The table below lists the layer spacing and band gap of 7 sheets that contain hafnium. All values were calculated with LDA in GPAW 26.7.0.

```
crystal                  form  layer spacing (Å)  band gap (eV)
HfO2                 3 layers              4.579          4.614
HfS2                 3 layers              5.681          0.847
HfSeS    parallel, Se over Hf              6.034          0.356
HfSe2                4 layers              5.990          0.147
HfTe2                2 layers              6.527          0.000
HfTeSe               2 layers              6.312          0.000
HfTeS    parallel, Te over Hf              6.340          0.000
```

Crystals with a larger layer spacing mostly have a smaller band gap, though this is a tendency and not a strict rule. Compare HfSeS with HfSe2. Although HfSeS has the larger layer spacing (6.034 Å versus 5.990 Å), its band gap of 0.356 eV is larger than the 0.147 eV of HfSe2.